**Computed Poisson's ratio, bulk modulus, transverse speed of sound and minimum optical phonon frequency across crystals of three elements**

For 17 crystals of three elements, the table gives Poisson's ratio, bulk modulus, transverse speed of sound and minimum optical phonon frequency. The values come from PET-OMAD-S calculations that I run in UPET 0.3.1.

| crystal | structure | Poisson's ratio | bulk modulus (GPa) | transverse speed of sound (km/s) | min. optical phonon at Γ (cm⁻¹) |
|---|---|---|---|---|---|
| TaWN | P3m1 | 0.36 | 304 | 2.330 | 83 |
| InAgS2 | I-42d | 0.38 | 61 | 1.758 | 34 |
| Li6ZnCu | P-6m2 | 0.30 | 24 | 2.192 | 69 |
| GaCdCu | Pmmm | 0.33 | 78 | 1.966 | 52 |
| ScNbTe2 | P-3m1 | 0.24 | 93 | 2.797 | 130 |
| Sr6SnO8 | Fm-3m | 0.26 | 89 | 3.213 | 71 |
| Al4AsP3 | Amm2 | 0.28 | 79 | 3.851 | 76 |
| Re3MoO12 | P4/mmm | 0.27 | 239 | 4.407 | 38 |
| TaCuRu2 | Heusler | 0.36 | 240 | 2.344 | 152 |
| Al5B2As7 | R3m | 0.27 | 77 | 3.221 | 38 |
| TaNbC2 | Pmm2 | 0.30 | 263 | 3.300 | 114 |
| NaIO4 | I4_1/a | 0.31 | 28 | 1.699 | 78 |
| LiLaAg2 | P4/mmm | 0.34 | 43 | 1.520 | -40 |
| Al3InAs4 | Pm | 0.28 | 63 | 2.752 | 44 |
| GaMoAs | I4mm | 0.19 | 157 | 3.727 | 172 |
| Ca4CCl4 | I4/mmm | 0.27 | 51 | 3.198 | 48 |
| TaMo3N4 | P2/m | 0.25 | 340 | 4.310 | -150 |

The Poisson's ratio ranges from 0.19 for GaMoAs up to 0.38 for InAgS2. Crystals with a higher transverse speed of sound mostly have a lower Poisson's ratio, though not without exception. Compare Al4AsP3 with ScNbTe2. The transverse speed of sound is 3.851 km/s for Al4AsP3 and 2.797 km/s for ScNbTe2. The Poisson's ratio is 0.28 and 0.24. So Al4AsP3 has the higher transverse speed of sound and yet the higher Poisson's ratio. Of the crystals in the table, 3 contain molybdenum. Their mean Poisson's ratio is 0.24, against 0.31 for the others.

Keep in mind that the table gives imaginary phonon frequencies as negative values. A structure with such a frequency is not stable in this form.